This table holds 12 films with (111) faces. Each row gives the surface energy and mean nearest-neighbour distance, calculated with PET-OMat-S in UPET.

```
crystal	crystal structure	film	surface energy (J/m²)	mean nearest-neighbour distance (Å)
Cr(111)	bcc	9.9 Å	3.566	2.34
FeNi3(111)	Cu3Au type	8.2 Å	2.089	2.45
Co(111)	fcc	6.0 Å	2.098	2.46
FeCo3(111)	Cu3Au type	6.0 Å	2.172	2.48
PbF2(111)	fluorite	13.6 Å	0.211	2.50
Fe3Ge(111)	Cu3Au type	6.2 Å	1.614	2.53
Cu(111)	fcc	4.1 Å	1.437	2.54
Ga2Au(111)	antifluorite	7.2 Å	0.484	2.65
Ag2Ru(111)	antifluorite	10.8 Å	0.774	2.66
Pd(111)	fcc	9.0 Å	1.268	2.78
Ti(111)	fcc	19.0 Å	1.569	2.85
Ba2Si(111)	antifluorite	18.5 Å	0.265	3.49
```

The surface energy of Cr(111) is 3.566 J/m². This is the highest value here. The lowest value belongs to PbF2(111), at 0.211 J/m². The table shows a trend. The mean nearest-neighbour distance is usually smaller in crystals whose surface energy is higher. An exception is Ti(111) against PbF2(111). Its surface energy is higher (1.569 J/m² against 0.211 J/m²), yet its mean nearest-neighbour distance is larger (2.85 Å against 2.50 Å).